**Calculated band gaps for crystals of two elements**

Below are the band gaps of 9 crystals of two elements. We calculated them with LDA, using GPAW 26.7.0. Before these calculations, each crystal structure had been relaxed with HSE06+D3. The mean atomic mass is not a calculated result. It follows directly from the formula.

| crystal | mean atomic mass (u) | band gap (eV) |
|---|---|---|
| GaTe (R-3m) | 99 | 0.157 |
| InSe (P6_3/mmc) | 97 | 0.274 |
| InS (R-3m) | 73 | 0.632 |
| ZrS2 (R-3m) | 52 | 0.725 |
| Al2Te5 (C2/m) | 99 | 0.893 |
| SbS2 (C2/m) | 62 | 0.997 |
| Te2C (Pbcn) | 89 | 1.014 |
| GeSe2 (P2_1/c) | 77 | 1.399 |
| HgF (I4/mmm) | 110 | 1.696 |

HgF has the largest band gap in the table, at 1.696 eV. GaTe has the smallest band gap, at 0.157 eV. These crystals show no clear relation between band gap and mean atomic mass. Band gaps from LDA are usually smaller than measured ones.